We ran r2SCAN calculations in VASP on 7 films with (110) faces and collected their band gap and ionisation energy in the table below.

| crystal | crystal structure | film | band gap (eV) | ionisation energy (eV) |
|---|---|---|---|---|
| C(110) | diamond | 7.5 Å, H-capped | 2.6 | 3.204 |
| CuP2(110) | P2_1/c | 3.5 Å | 0.4 | 4.972 |
| GaAs(110) | zinc blende | 12.1 Å | 1.2 | 5.154 |
| SiC(110) | zinc blende | 6.2 Å, H-capped | 2.9 | 5.348 |
| AlAs(110) | zinc blende | 14.1 Å | 1.2 | 5.612 |
| AlP(110) | zinc blende | 7.7 Å | 1.8 | 6.030 |
| BSbO4(110) | I4_1/amd | 8.9 Å | 2.1 | 8.511 |

Of all the entries, SiC(110) has the largest band gap, at 2.9 eV, and CuP2(110) has the smallest, at 0.4 eV. As far as this table goes, the ionisation energy and the band gap are not related in any obvious way.